The table lists band gap, density, lattice parameter a and formation energy for 10 crystals of space group I-42m that contain selenium, calculated with PBE in VASP.

<table>
<tr><th>crystal</th><th>band gap (eV)</th><th>density (g/cm³)</th><th>a (Å)</th><th>formation energy (eV/atom)</th></tr>
<tr><td>Rb3TaSe4</td><td>2.3</td><td>3.329</td><td>7.3870</td><td>-1.072</td></tr>
<tr><td>Rb3NbSe4</td><td>2.0</td><td>2.945</td><td>7.3816</td><td>-1.061</td></tr>
<tr><td>Zn2AlCuSe4</td><td>0.8</td><td>4.857</td><td>5.6960</td><td>-0.670</td></tr>
<tr><td>Ca2GaCuSe4</td><td>0.8</td><td>3.819</td><td>6.0552</td><td>-1.042</td></tr>
<tr><td>In2CdSe4</td><td>0.8</td><td>5.179</td><td>5.8902</td><td>-0.577</td></tr>
<tr><td>Zn2GaCuSe4</td><td>0.4</td><td>5.198</td><td>5.7118</td><td>-0.590</td></tr>
<tr><td>Zn2InCuSe4</td><td>0.2</td><td>5.287</td><td>5.8076</td><td>-0.569</td></tr>
<tr><td>Cu3AsSe4</td><td>0.0</td><td>5.427</td><td>5.6378</td><td>-0.155</td></tr>
<tr><td>Ga2NiSe4</td><td>0.0</td><td>5.019</td><td>5.4426</td><td>-0.417</td></tr>
<tr><td>BaZrAl2Se6</td><td>0.0</td><td>5.256</td><td>6.7922</td><td>-0.958</td></tr>
</table>

In most pairs of crystals, the one with the higher density has the smaller band gap. A departure from this pattern is seen for Zn2GaCuSe4 and Ga2NiSe4. Their densities are 5.198 g/cm³ and 5.019 g/cm³, so Zn2GaCuSe4 has the higher density, but the band gaps are 0.4 eV and 0.0 eV, so the band gap of Zn2GaCuSe4 is larger. Of all the entries, Cu3AsSe4 reaches the highest density and Rb3NbSe4 the lowest, with 5.427 g/cm³ and 2.945 g/cm³ respectively. The band gaps obtained with PBE are usually somewhat smaller than the measured ones. Because PBE usually gives slightly larger volumes than measured, the densities it yields are usually slightly too low.